# Calculated shear modulus, band gap and elastic constant C12 of crystals that contain oxygen

Data: shear modulus, band gap and elastic constant C12 of 8 crystals that contain oxygen, each value calculated in Quantum ESPRESSO with PBEsol. As a rule, PBEsol underestimates band gaps relative to measurement.

| crystal | structure | shear modulus (GPa) | band gap (eV) | C12 (GPa) |
|---|---|---|---|---|
| Ba2ZrO4 | I4/mmm | 59 | 3.0 | 57.41 |
| CaCuO2 | P4/mmm | 72 | 0.0 | 162.69 |
| GeO2 | Pa-3 | 153 | 1.1 | 157.29 |
| K3IO | Pm-3m | 14 | 1.1 | 9.71 |
| LiAlO2 | I4_1/amd | 132 | 6.0 | 119.54 |
| KBa2BrO6 | Fm-3m | 40 | 1.5 | 39.98 |
| TiZnO3 | R-3 | 59 | 3.1 | 174.82 |
| SnSb2O6 | P-31m | 43 | 1.0 | 115.60 |

A higher shear modulus generally goes with a higher elastic constant C12. An exception: LiAlO2, with a higher shear modulus than TiZnO3 (132 GPa against 59 GPa), has an elastic constant C12 of 119.54 GPa, which is lower than the 174.82 GPa of TiZnO3. The highest elastic constant C12 belongs to TiZnO3 (174.82 GPa), the lowest elastic constant C12 to K3IO (9.71 GPa).